Computed effective electron mass and band gap for crystals of four elements

The table lists the calculated effective electron mass and band gap of 13 crystals of four elements. All values were obtained with PBE in VASP.

```
crystal      structure  electron mass (mₑ)  band gap (eV)
SrZrAl2O6          R32               1.820            3.5
Cs2InTlCl6         R3m               0.202            0.6
SiGe2SnO8           Pm               0.235            1.4
SnPb4SeS4         I4mm               0.280            0.4
Zn6Hg2SeS7        P3m1               0.110            0.8
CsZr2BiO6       P4/mmm               0.379            2.0
Y3Al2GaO9        P-3m1               0.481            2.8
Al2Ga3InAs6         C2               0.035            0.5
HfTiN2O             Cc               1.627            1.8
Sc2GaInO6        P-6m2               0.383            2.2
BaCuAgO2          C2/c               1.126            1.7
LiScAs2O7           C2               0.586            3.5
Al3Ga4InO12      P-3m1               0.296            2.2
```

The band gaps and effective electron masses in the table are broadly correlated: crystals with a larger band gap mostly show a larger effective electron mass. Counter to this tendency, the effective electron mass of Al3Ga4InO12 (0.296 mₑ) is smaller than that of BaCuAgO2 (1.126 mₑ), even though the band gap of Al3Ga4InO12 is larger (2.2 eV vs 1.7 eV).